**Density of states near the Fermi level and work function of films with (001) faces**

Below are the density of states near the Fermi level and work function of 8 films with (001) faces. None of these values is measured: each was calculated with optB88-vdW, using VASP. The geometries come from an earlier relaxation with PBE.

```
crystal	crystal structure	film	DOS within 0.2 eV of the Fermi level (states/eV per atom)	work function (eV)
CdAg2(001)	Immm	13.5 Å	0.308	4.4
AlIn2As3(001)	–	8 Å, In at the surface	0.432	4.5
Al6Co(001)	C2/m	12.7 Å	0.446	4.2
AlSb2As3(001)	–	8 Å, Sb at the surface	0.446	4.7
AlGa2As3(001)	–	8 Å, Ga at the surface	0.459	5.0
Ta4V3Mo2C9(001)	–	14 Å, Mo at the surface	0.509	4.6
ZrN(001)	rock salt	4.6 Å	0.512	3.1
Ta2VC3(001)	–	14 Å, Ta at the surface	0.608	4.4
```

No clear trend links the density of states near the Fermi level to the work function in these results. Compare Ta4V3Mo2C9(001) and ZrN(001). Their densities of states near the Fermi level are close, 0.509 states/eV per atom and 0.512 states/eV per atom, yet their work functions are not: 4.6 eV for Ta4V3Mo2C9(001) against 3.1 eV for ZrN(001). At the top of the range for density of states near the Fermi level is Ta2VC3(001), with 0.608 states/eV per atom. At the bottom is CdAg2(001), with 0.308 states/eV per atom.